## Crystals of three elements: density and mean nearest-neighbour distance

Calculations with r2SCAN in VASP supplied the density and mean nearest-neighbour distance for the 9 crystals of three elements listed here.

```
crystal	density (g/cm³)	mean nearest-neighbour distance (Å)
NbPt6Mo (P-6m2)	18.23	2.7311
Mn2CoGe (F-43m)	7.60	2.5779
Cd5Se4S (Immm)	6.70	2.7997
Sn2TeSe (R-3m)	6.24	3.0583
HfSn3Se8 (R-3m)	5.97	2.7016
Al5Cu3Ag2 (Cm)	5.92	2.4966
GaIn7As8 (Pm)	5.51	2.5953
GaInAs2 (R3m)	5.42	2.5027
B2AsP (R3m)	4.18	1.9914
```

Broadly speaking, density and mean nearest-neighbour distance increase together in this table. One departure from the rule concerns NbPt6Mo and Sn2TeSe. Although NbPt6Mo has the higher density (18.23 g/cm³, compared with 6.24 g/cm³), its mean nearest-neighbour distance of 2.7311 Å is smaller than the 3.0583 Å of Sn2TeSe. Among these crystals, Sn2TeSe has the largest mean nearest-neighbour distance, at 3.0583 Å, and B2AsP the smallest, at 1.9914 Å.